Calculated values of density of states near the Fermi level and work function are tabulated for 7 films that contain tungsten. The method is PBE and the unnamed program.

```
crystal         crystal structure                    film  DOS within 0.2 eV of the Fermi level (states/eV per atom)  work function (eV)
Co3W(0001)               P6_3/mmc                   8.2 Å                                                       0.94                 5.1
Nb3W4Mo11(100)                  –   8 Å, W at the surface                                                       0.84                 4.2
Nb2WCN2(11-20)               P3m1                   4.4 Å                                                       0.75                 4.0
CuWSi(0001)                     –  9 Å, Cu at the surface                                                       0.71                 4.9
TiWCN(11-20)                 P3m1                   5.8 Å                                                       0.66                 4.2
WC(11-20)                       –   9 Å, C at the surface                                                       0.50                 4.6
W3AsC2(11-20)                   –  9 Å, As at the surface                                                       0.45                 4.9
```

At 0.94 states/eV per atom, the density of states near the Fermi level of Co3W(0001) is the highest in the table. That of W3AsC2(11-20), 0.45 states/eV per atom, is the lowest. No consistent trend connects the density of states near the Fermi level with the work function in the table. For the 4 crystals that contain carbon, the mean density of states near the Fermi level is 0.59 states/eV per atom. The remaining crystals give 0.83 states/eV per atom.